The change in volume per atom and distance to the site's neighbours shown here for 6 point defects in crystals that contain germanium were not measured but calculated, with PBE as implemented in the unnamed code.

| crystal | crystal structure | defect | change in volume (%) | mean distance to neighbours (Å) |
|---|---|---|---|---|
| Nb3Ge | Pm-3n | Zr-doped, cell of 32 atoms | 0.8 | 3.0378 |
| NiPd2PtGe4 | Pm | 25% As | 1.5 | 2.5776 |
| Ge3C | Cm | 11.1% Al | -1.8 | 1.9997 |
| GeSn | Fmmm | 4.17% Zn, +3% biaxial strain in the (001) plane | 0.1 | 2.8650 |
| Si3Ge3Sn2C2 | Cm | In-doped, cell of 30 atoms | -0.3 | 2.2805 |
| Ge | diamond | 3.12% P | 0.4 | 2.4632 |

In most cases, a larger change in volume per atom was accompanied by a larger distance to the site's neighbours. This did not hold for NiPd2PtGe4 with 25% As and Zr-doped Nb3Ge. The change in volume per atom of NiPd2PtGe4 with 25% As, 1.5 %, exceeded that of Zr-doped Nb3Ge, 0.8 %, but the distance to the site's neighbours of NiPd2PtGe4 with 25% As was smaller, at 2.5776 Å against 3.0378 Å.